Each row of the table is one of 9 crystals of space group I-4m2. The columns hold volume per atom, formation energy, minimum direct gap and density, and these were computed in the unnamed plane-wave code with PBE. These results come from calculations alone. They do not show that all of the crystals can be made, and some have only ever existed on paper.

| crystal | volume per atom (Å³) | formation energy (eV/atom) | minimum direct gap (eV) | density (g/cm³) |
|---|---|---|---|---|
| RbCa2AsSe | 41.1 | -1.050 | 0.8 | 2.58 |
| CsGaF4 | 21.8 | -2.687 | 5.6 | 3.53 |
| Si2Ge | 21.4 | 0.023 | 0.6 | 3.33 |
| RbGaF4 | 19.2 | -2.671 | 5.4 | 3.33 |
| KGaF4 | 17.3 | -2.665 | 5.3 | 2.95 |
| KAlF4 | 16.8 | -3.258 | 6.4 | 2.34 |
| ScAgSO | 16.4 | -1.392 | 1.2 | 5.07 |
| LaTa2AgO7 | 15.2 | -2.633 | 1.6 | 7.18 |
| NaGaF4 | 14.1 | -2.574 | 4.7 | 3.31 |

The formation energy is highest for Si2Ge (0.023 eV/atom) and lowest for KAlF4 (-3.258 eV/atom). Compare the columns for formation energy and minimum direct gap. Where the formation energy is higher, the minimum direct gap is mostly smaller. Not every pair fits. Compare NaGaF4 (formation energy -2.574 eV/atom, minimum direct gap 4.7 eV) with LaTa2AgO7 (formation energy -2.633 eV/atom, minimum direct gap 1.6 eV). The formation energy is higher for NaGaF4, and yet the minimum direct gap is larger.